**Table of band gap and volume per atom for crystals that contain oxygen**

We calculated the band gap and volume per atom of 17 crystals that contain oxygen with PBEsol, using the unnamed code, and collected the results in this table. Unlike the other columns, the mean atomic mass is simply worked out from each formula.

```
crystal                    band gap (eV)  mean atomic mass (u)  volume per atom (Å³)
LiMn2FeO6 (R3)                       0.7                  26.9                   9.1
Na2Si2O5 (P4/mmm)                    1.2                  20.2                   9.7
Al4O5 (Cmcm)                         1.1                  20.9                  10.3
SrHfFe2O6 (Imm2)                     0.0                  47.4                  10.7
YAlO3 (R32)                          4.1                  32.8                  11.3
LiTaO3 (cubic perovskite)            2.3                  47.2                  12.1
HfMoO5 (Pm)                          0.6                  50.6                  13.5
PbO2 (Pbcn)                          0.0                  79.7                  13.7
AlAsN2O (Cc)                         3.2                  29.2                  13.7
La3Ta2N3O4 (I-4m2)                   0.0                  73.7                  13.9
BiO2 (C2/c)                          1.2                  80.3                  14.1
Ba2CaTeO6 (Fm-3m)                    3.4                  53.8                  14.7
I2O5 (P2_1/c)                        2.7                  47.7                  15.1
Al8TeSe3O8 (C2/m)                    0.0                  35.4                  15.3
Ba3SiO5 (I4/mcm)                     3.4                  57.8                  16.2
K2HfPbO4 (P-3m1)                     0.0                  66.0                  18.4
Y2BiO2 (I4/mmm)                      0.0                  83.8                  19.7
```

The volume per atom ranges from 9.1 Å³ for LiMn2FeO6 up to 19.7 Å³ for Y2BiO2. There is a general tendency here: the volume per atom is mostly larger where the mean atomic mass is higher. Not every pair fits. The mean atomic mass of PbO2 is higher than that of Al8TeSe3O8 (79.7 u against 35.4 u), and still the volume per atom of PbO2 is smaller (13.7 Å³ against 15.3 Å³). The same happens with SrHfFe2O6 and AlAsN2O: SrHfFe2O6 has the higher mean atomic mass, 47.4 u versus 29.2 u, while its volume per atom is smaller, 10.7 Å³ versus 13.7 Å³. The mean atomic mass hardly tells SrHfFe2O6 and I2O5 apart (47.4 u against 47.7 u). The volume per atom does, with 10.7 Å³ against 15.1 Å³.

PBEsol usually underestimates band gaps compared with measurements.